## Point defects in crystals that contain lead: calculated outward shift of the neighbours, defect formation energy and maximum shift of a host atom

This table collects calculated outward shift of the neighbours, defect formation energy and maximum shift of a host atom for 9 point defects in crystals that contain lead, obtained with PET-OMat-S+D3(BJ) in UPET 0.3.1.

| crystal | crystal structure | defect | mean outward shift of neighbours (Å) | defect formation energy (eV) | max. shift of a host atom (Å) |
|---|---|---|---|---|---|
| Pb2I3Cl | P3m1 | I vacancy (site 4 of 6), cell of 35 atoms | −0.14 | 2.5 | 0.2 |
| PbF4 | I4/mmm | Pb vacancy, cell of 24 atoms | −0.42 | 11.9 | 1.7 |
| Au2Pb | cubic Laves | Au vacancy, cell of 23 atoms | −0.14 | 0.6 | 0.2 |
| Si4PbC5 | I-4 | Si vacancy, cell of 29 atoms | 0.21 | 7.8 | 0.3 |
| SnPb2I6 | P-3m1 | Sn vacancy, cell of 35 atoms | −0.04 | 2.2 | 0.1 |
| SnPb2I4Br2 | P3m1 | Pb vacancy (next to 3 Br and 3 I), cell of 35 atoms | −0.07 | 3.4 | 0.3 |
| NbAlPb2O6 | Pmm2 | Pb vacancy, cell of 29 atoms | 0.05 | 4.2 | 0.7 |
| Li2MgPb | P6_3/mmc | Mg vacancy, cell of 23 atoms | −0.15 | 0.9 | 0.2 |
| CdPbI4 | R-3m | I vacancy (next to 3 Cd), cell of 23 atoms | 0.26 | 2.7 | 0.3 |

The maximum shift of a host atom and the defect formation energy tend to rise together across the table. Compared with the Sn vacancy in SnPb2I6, the Au vacancy in Au2Pb goes against the tendency. Its maximum shift of a host atom is larger (0.2 Å against 0.1 Å), but its defect formation energy is lower (0.6 eV against 2.2 eV). Of all entries, the Pb vacancy in PbF4 has the highest defect formation energy (11.9 eV) and the Au vacancy in Au2Pb the lowest defect formation energy (0.6 eV). All defects are neutral. Their energies refer to atoms exchanged with the pure elements.